### Crystals that contain tellurium: Young's modulus and maximum zone-centre phonon frequency without LO shift

For 15 crystals that contain tellurium, we calculated the Young's modulus and maximum zone-centre phonon frequency without LO shift. The calculations used SevenNet-l3i5+D3(BJ) and were carried out in SevenNet 0.13.0.

| crystal | Young's modulus (GPa) | max. phonon at Γ, no LO shift (cm⁻¹) |
|---|---|---|
| GaIn3Te2Se2 (P3m1) | 22 | 239.72 |
| LaAgTeO (P3m1) | 29 | 333.84 |
| Al4TeSeS2 (P3m1) | 32 | 521.19 |
| Ga6TeSe5 (Cm) | 35 | 277.17 |
| BiSb5Te7Se2 (Cm) | 41 | 174.07 |
| Mo4Te3SeS4 (Cm) | 42 | 423.85 |
| BiSbTe3 (P2/m) | 42 | 157.37 |
| BiSb3Te2Se4 (Pm) | 44 | 186.12 |
| MoTeSe (P-6m2) | 44 | 324.64 |
| Bi2TeSeS (R3m) | 44 | 201.38 |
| MnBi2Te2Se2 (R-3m) | 46 | 163.78 |
| LaBiTe2O (P4/nmm) | 48 | 419.50 |
| W3MoTe2Se6 (Pm) | 49 | 315.19 |
| AlInCu2Te4 (I-4) | 51 | 303.08 |
| WMoTeSe3 (C2/m) | 54 | 319.97 |

At the top of the maximum zone-centre phonon frequency without LO shift scale sits Al4TeSeS2, with 521.19 cm⁻¹. At the bottom sits BiSbTe3, with 157.37 cm⁻¹. In this table, the Young's modulus and the maximum zone-centre phonon frequency without LO shift show no clear relation. The 3 crystals that contain antimony have a mean maximum zone-centre phonon frequency without LO shift of 172.52 cm⁻¹. The others average 320.28 cm⁻¹.